The table below lists the longitudinal speed of sound, elastic constant C12 and maximum zone-centre phonon frequency without LO shift of 16 crystals of space group R3m, as calculated with PBEsol in the unnamed plane-wave code. Some of the crystals considered here exist only on paper, and calculations of this kind give no indication of whether all of them can be made.

| crystal | longitudinal speed of sound (km/s) | C12 (GPa) | max. phonon at Γ, no LO shift (cm⁻¹) |
|---|---|---|---|
| Ti2GaN | 7.455 | 81.0 | 615.77 |
| TaVMoC2 | 6.798 | 132.7 | 675.84 |
| Al5SbAsP3 | 6.376 | 47.3 | 443.38 |
| AlInCdO4 | 5.869 | 119.9 | 667.43 |
| Ga5AsP4 | 5.821 | 48.1 | 378.52 |
| Al3Ga2As5 | 5.383 | 44.1 | 378.24 |
| GaIn4P5 | 4.966 | 45.1 | 357.26 |
| Hf2CoCuGe2 | 4.962 | 94.0 | 265.67 |
| Zn5TeSeS3 | 4.702 | 49.2 | 327.43 |
| Sr2ClF3 | 4.281 | 32.7 | 330.64 |
| In5SbAsP3 | 4.234 | 40.9 | 312.88 |
| Zn5Te2Se3 | 4.094 | 39.1 | 234.66 |
| Zn4CdTeSe4 | 3.978 | 40.4 | 228.93 |
| In5Sb4As | 3.587 | 31.1 | 202.91 |
| Rb4CdAsP | 2.711 | 9.5 | 330.21 |
| Cd2SbCl | 2.597 | 43.6 | 180.33 |

For most entries, a higher longitudinal speed of sound is accompanied by a higher elastic constant C12. This does not hold for Al5SbAsP3 and Hf2CoCuGe2. The longitudinal speed of sound of Al5SbAsP3 is higher (6.376 km/s against 4.962 km/s), but its elastic constant C12 is lower (47.3 GPa against 94.0 GPa). For AlInCdO4 and Ga5AsP4, the longitudinal speed of sound is almost equal (5.869 km/s and 5.821 km/s), while the elastic constant C12 is clearly not (119.9 GPa and 48.1 GPa). A mean elastic constant C12 of 36.8 GPa is found for the 6 crystals that contain arsenic, compared with 67.8 GPa for the rest. In this set, the elastic constant C12 is highest for TaVMoC2 and lowest for Rb4CdAsP, with values of 132.7 GPa and 9.5 GPa.